Crystals that contain germanium: minimum optical phonon frequency and volume per atom

The entries in the table are the minimum optical phonon frequency and volume per atom of 12 crystals that contain germanium, computed with HSE06 in the unnamed code.

| crystal | min. optical phonon at Γ (cm⁻¹) | volume per atom (Å³) |
|---|---|---|
| MnNi4Ge3 (Im-3m) | 61.0 | 12.3 |
| Cu7Ge (Fm-3m) | 94.7 | 12.3 |
| CoGe2 (fluorite) | 182.3 | 14.4 |
| TaRuGe (P-6m2) | 120.0 | 15.1 |
| Pd4SiGe (P4/mmm) | 93.5 | 15.8 |
| Pt4SiGe (P4/mmm) | 73.3 | 15.9 |
| SrRhGe3 (I4mm) | 103.7 | 20.0 |
| SrCuGe3 (I4mm) | 93.6 | 20.2 |
| SiGe (P6_3mc) | 54.1 | 21.4 |
| GeSnP2 (I-42d) | 56.0 | 22.5 |
| BaIn2AuGe (I4mm) | 58.0 | 26.0 |
| GeSnSe4 (I-4) | 48.4 | 31.0 |

As a rule, though not always, a crystal with a higher minimum optical phonon frequency has a smaller volume per atom. SrRhGe3 and MnNi4Ge3 show that the rule can fail. The minimum optical phonon frequency is higher for SrRhGe3 (103.7 cm⁻¹) than for MnNi4Ge3 (61.0 cm⁻¹), whereas the volume per atom is larger for SrRhGe3 (20.0 Å³) than for MnNi4Ge3 (12.3 Å³). In minimum optical phonon frequency, Cu7Ge and SrCuGe3 hardly differ (94.7 cm⁻¹ against 93.6 cm⁻¹). In volume per atom, however, they are well apart, at 12.3 Å³ and 20.2 Å³.